Young's modulus, longitudinal speed of sound and Debye temperature in a set of crystals that contain antimony

I used UPET with PET-MAD-S 1.6 to calculate the Young's modulus, longitudinal speed of sound and Debye temperature of 10 crystals that contain antimony, and the table lists the results.

```
crystal         structure  Young's modulus (GPa)  longitudinal speed of sound (km/s)  elastic Debye temperature (K)
Al3In2Sb2P3            Cm                  80.09                               4.968                         307.93
Be2SiSnSb2As2          P1                 101.37                               4.852                         332.35
ZnSiSbAs       I2_12_12_1                  91.34                               4.694                         310.55
InBSbAs               R3m                 103.62                               4.577                         311.21
AlGa3Sb3P            Pmm2                  85.64                               4.544                         292.25
AlIn3Sb2As2           R3m                  63.48                               3.974                         230.52
K2Ge2SbP             P3m1                  47.14                               3.972                         245.39
Zn3Sb2S2Cl8          C2/m                  34.98                               3.472                         224.27
CdSb2              Pna2_1                  41.38                               3.281                         170.64
AgSbS2               Pnma                  28.76                               3.068                         167.77
```

A higher Young's modulus usually goes together with a higher Debye temperature in this table. Compared with Be2SiSnSb2As2, InBSbAs has a higher Young's modulus, 103.62 GPa against 101.37 GPa. Its Debye temperature, however, is lower: 311.21 K for InBSbAs and 332.35 K for Be2SiSnSb2As2.